# Results for crystals of space group P-3m1: density, elastic constant C11, formation energy and elastic constant C13

Here we collect density, elastic constant C11, formation energy and elastic constant C13 of 10 crystals of space group P-3m1, each value calculated with SevenNet-0 using SevenNet. Whether each of these crystals can actually be made does not follow from the calculations, and some are known only on paper.

| crystal | density (g/cm³) | C11 (GPa) | formation energy (eV/atom) | C13 (GPa) |
|---|---|---|---|---|
| CoRh | 10.546 | 338.33 | 0.0716 | 112.59 |
| Nb2CrWN4 | 9.480 | 356.74 | -0.5410 | 197.06 |
| VMnBi2 | 9.445 | 73.62 | 0.2808 | 44.85 |
| VMnSb2 | 7.115 | 100.38 | -0.0131 | 75.03 |
| NbCr2C3 | 6.832 | 444.70 | -0.0938 | 246.95 |
| VMnAs2 | 6.582 | 101.93 | -0.3514 | 77.48 |
| Cd2SnSe3 | 6.399 | 82.75 | -0.4752 | 43.90 |
| BaSr2Ti3O9 | 5.289 | 297.26 | -3.1602 | 96.75 |
| LaSc2AlO6 | 4.379 | 172.60 | -3.1120 | 112.71 |
| Al6Co2Ni | 4.183 | 189.78 | -0.4515 | 105.56 |

The elastic constant C11 and the elastic constant C13 tend to rise together here: a higher elastic constant C11 usually comes with a higher elastic constant C13. BaSr2Ti3O9 and LaSc2AlO6 do not fit the tendency. With the higher elastic constant C11 (297.26 GPa against 172.60 GPa), BaSr2Ti3O9 still has the lower elastic constant C13 (96.75 GPa against 112.71 GPa). The elastic constant C11 declines steadily down the group: VMnAs2 101.93 GPa, VMnSb2 100.38 GPa, VMnBi2 73.62 GPa. Only one element differs between neighbours.